The table lists the band gaps of 13 crystals that contain bromine, calculated with PBEsol in Quantum ESPRESSO. Structures were not relaxed with the method used here but earlier, with PBE. Unlike the other columns, the mean atomic mass is not calculated but taken from the formula. As a rule, PBEsol tends to give smaller band gaps than those found by measurement.

```
crystal          structure  mean atomic mass (u)  band gap (eV)
Na6IBrO2            P4/mmm                    38          1.854
K4P3Br3                 Cm                    49          1.880
CaMgAsBr              Pmm2                    55          0.920
MoSBr                F-43m                    69          0.705
BaBrF               P4/nmm                    79          4.730
CsCaBr3   cubic perovskite                    83          4.215
Rb2SnBr6             Fm-3m                    85          1.226
PdAsBr          P2_12_12_1                    87          0.000
LaBr3               P6_3/m                    95          3.158
HfBrCl              P4/nmm                    98          0.000
InTlBrCl              P4mm                   109          1.621
GaBi3Br3             Pm-3m                   134          0.000
Tl3Br2Cl             P-6m2                   135          2.009
```

No clear connection between mean atomic mass and band gap appears among the crystals listed. With almost equal mean atomic mass, 134 u for GaBi3Br3 and 135 u for Tl3Br2Cl, the two crystals still differ clearly in band gap, 0.000 eV against 2.009 eV.